### Crystals of two elements: Fermi velocities

For 10 crystals of two elements, the table gives the Fermi velocities as calculated with PBE+D4 in CP2K. The geometries come from an earlier relaxation with PBE. The mean atomic mass comes from the formula alone, not from the calculations.

| crystal | mean atomic mass (u) | mean Fermi velocity (×10⁵ m/s) |
|---|---|---|
| InHg (R-3m) | 157.70 | 11.950 |
| Ag3Au (Cu3Au type) | 130.15 | 10.677 |
| LiAg (I4_1/amd) | 57.41 | 8.855 |
| AlCu (Pmmn) | 45.26 | 8.416 |
| LuGa3 (Cu3Au type) | 96.03 | 8.121 |
| LuIn3 (Cu3Au type) | 129.86 | 7.978 |
| LuAl3 (Cu3Au type) | 63.98 | 7.074 |
| LuTl3 (Cu3Au type) | 197.03 | 6.904 |
| LaBi (rock salt) | 173.94 | 6.243 |
| LaZn (CsCl type) | 102.14 | 4.197 |

For these crystals, the Fermi velocity gives no clear indication of the mean atomic mass. The highest Fermi velocity belongs to InHg (11.950 ×10⁵ m/s), the lowest Fermi velocity to LaZn (4.197 ×10⁵ m/s).